**Table of calculated effective electron mass, volume per atom and effective hole mass: crystals that contain hafnium**

The table collects the calculated effective electron mass, volume per atom and effective hole mass of 10 crystals that contain hafnium, obtained with PBE as implemented in VASP.

```
crystal,structure,electron mass (mₑ),volume per atom (Å³),hole mass (mₑ)
HfInN2F,P-6m2,0.085,14.3,0.132
Sr2HfSnO6,Fm-3m,0.345,14.0,1.212
NaLaHf2Se6,Amm2,0.434,28.7,0.620
BaSrZrHfO6,P2/m,0.518,14.6,1.266
HfGeSn2P4,Cm,0.527,26.9,0.824
Sr2ZrHfO6,R3m,0.641,14.4,1.348
Li6Hf2O7,C2/c,0.833,10.4,1.232
ZrHf2SnO8,I-42m,0.864,11.5,1.587
SrCaZrHfO6,I-4,0.874,13.7,1.070
Hf2VAlO8,I-4,2.829,10.4,2.976
```

In most cases, the effective hole mass is larger where the effective electron mass is larger. Counter to the trend, SrCaZrHfO6 shows an effective hole mass of 1.070 mₑ, which is smaller than the 1.266 mₑ found for BaSrZrHfO6, even though SrCaZrHfO6 has the larger effective electron mass (0.874 mₑ against 0.518 mₑ). For the remaining crystals the mean effective hole mass is 0.525 mₑ, whereas for the 7 crystals that contain oxygen it is 1.527 mₑ.